The following table summarizes calculated band gaps for 8 crystals that contain oxygen. The calculations employed LAK as implemented in VASP. Prior to these calculations, all structures had been relaxed using PBEsol. The mean atomic mass is fixed by the chemical formula and therefore does not depend on the calculations.

<table>
<tr><th>crystal</th><th>structure</th><th>band gap (eV)</th><th>mean atomic mass (u)</th></tr>
<tr><td>LuTaGe2O6</td><td>P4/mmm</td><td>0.53</td><td>60</td></tr>
<tr><td>BaSrZr2O6</td><td>P4/mmm</td><td>3.97</td><td>50</td></tr>
<tr><td>Sr2TiRuO6</td><td>P4/mmm</td><td>0.00</td><td>42</td></tr>
<tr><td>NbO2</td><td>rutile</td><td>0.00</td><td>42</td></tr>
<tr><td>CrWO6</td><td>P2_1</td><td>1.47</td><td>41</td></tr>
<tr><td>Ge2OF5</td><td>C2/m</td><td>4.06</td><td>32</td></tr>
<tr><td>SiGeO4</td><td>P-42_1m</td><td>4.09</td><td>27</td></tr>
<tr><td>SiCO4</td><td>Cc</td><td>7.52</td><td>17</td></tr>
</table>

The data indicate an inverse tendency: where the band gap is larger, the mean atomic mass is mostly lower. This tendency is not without exceptions. Although LuTaGe2O6 has the larger band gap (0.53 eV against 0.00 eV for Sr2TiRuO6), its mean atomic mass of 60 u is higher than that of Sr2TiRuO6, 42 u.

Calculations of this sort leave open whether all the crystals can be produced, as some of them have not been realised beyond theory.